## Results for crystals that contain sulfur: maximum zone-centre phonon frequency without LO shift, Young's modulus, elastic constant C33 and elastic constant C11

Using MACE 0.3.16, the maximum zone-centre phonon frequency without LO shift, Young's modulus, elastic constant C33 and elastic constant C11 of 17 crystals that contain sulfur were calculated with MACE-MPA-0. The results are tabulated below.

```
crystal	structure	max. phonon at Γ, no LO shift (cm⁻¹)	Young's modulus (GPa)	C33 (GPa)	C11 (GPa)
MnSnS3	R3	268.18	56	61.7	99.00
MoSn3S8	R-3m	299.40	54	72.6	70.62
Mg2InCuS4	I-42m	330.82	59	75.7	76.32
Hg6SeS5	P3m1	257.95	39	79.5	66.23
Cd2Hg2SeS3	P3m1	264.03	37	79.6	63.58
Sn4SeS7	R3m	309.63	62	83.7	75.24
ZnHg2S3	P3m1	292.99	48	98.8	78.09
Ta3Fe3S8	R-3m	344.86	45	110.2	108.06
La2Se2S	P-6m2	312.00	36	114.7	80.81
SrMgS2	P4/mmm	277.83	89	117.1	104.84
MnCoS2	R-3m	217.12	91	122.7	128.37
Be3CdTe2S2	R3m	516.01	67	125.6	86.82
MgBe3Te2S2	R3m	528.91	71	130.7	90.53
YTiSO2	P4/mmm	439.32	131	164.7	273.73
La2Ti2SO5	P4/mmm	572.85	104	172.6	289.84
GdTiSO2	P4/mmm	448.87	112	176.3	273.74
CeTiSO2	P4/mmm	412.53	130	251.1	274.67
```

The elastic constant C11 ranges from 63.58 GPa for Cd2Hg2SeS3 to 289.84 GPa for La2Ti2SO5. Crystals with a higher elastic constant C33 mostly have a higher elastic constant C11 as well. An exception is seen for Sn4SeS7 and MnSnS3: Sn4SeS7 has the higher elastic constant C33 of the two (83.7 GPa against 61.7 GPa), yet its elastic constant C11 is lower (75.24 GPa against 99.00 GPa). The 4 crystals that contain oxygen have a mean elastic constant C11 of 278.00 GPa, against 86.81 GPa for the remaining crystals.